## Sheets that contain hafnium: density of states near the Fermi level and work function

Calculated density of states near the Fermi level and work function are tabulated for 7 sheets that contain hafnium. Calculations were done with PBE in CP2K. Structures were relaxed beforehand with PBE+D3(BJ), not with the method used here.

| crystal | form | DOS within 0.2 eV of the Fermi level (states/eV per atom) | work function (eV) |
|---|---|---|---|
| HfTaTe2S2 | 2 layers | 0.512 | 4.66 |
| HfNbS4 | 2 layers | 0.407 | 5.45 |
| HfVSe4 | single layer | 0.405 | 5.46 |
| HfSnSe4 | 3 layers | 0.231 | 5.95 |
| ZrHfTe2Se2 | single layer | 0.201 | 4.85 |
| ZrHf2Te3Se3 | 2 layers | 0.175 | 4.98 |
| HfTeS2 | 2 layers | 0.127 | 4.73 |

No consistent trend links the density of states near the Fermi level to the work function across these crystals.